The table lists the minimum direct gap and volume per atom of 12 crystals of two elements, as calculated with r2SCAN in VASP. The mean atomic mass is given by the formula of each crystal and does not come from the calculations.

| crystal | structure | minimum direct gap (eV) | volume per atom (Å³) | mean atomic mass (u) |
|---|---|---|---|---|
| TlI | Cmcm | 2.5 | 40.2 | 166 |
| BaTe2 | I4/mcm | 1.5 | 39.5 | 131 |
| CdSb2 | Pna2_1 | 0.9 | 36.0 | 119 |
| NaI | CsCl type | 3.4 | 32.9 | 75 |
| SnSe2 | I-42d | 1.7 | 32.4 | 92 |
| NaSb | P2_1/c | 0.9 | 29.7 | 72 |
| SiGe | Pmma | 0.8 | 21.4 | 50 |
| Mg3P2 | P-3m1 | 2.5 | 19.3 | 27 |
| InO | I4/mmm | 1.1 | 18.3 | 65 |
| HfO2 | C2/m | 5.8 | 14.3 | 70 |
| CaF2 | Pmc2_1 | 7.4 | 14.2 | 26 |
| LiF | zinc blende | 8.8 | 9.8 | 13 |

As a general tendency, the volume per atom is larger where the mean atomic mass is higher. An exception is found in HfO2 and SiGe: although the mean atomic mass of HfO2 is higher (70 u against 50 u), its volume per atom is smaller than that of SiGe (14.3 Å³ against 21.4 Å³). The largest volume per atom in the table belongs to TlI, at 40.2 Å³, and the smallest to LiF, at 9.8 Å³.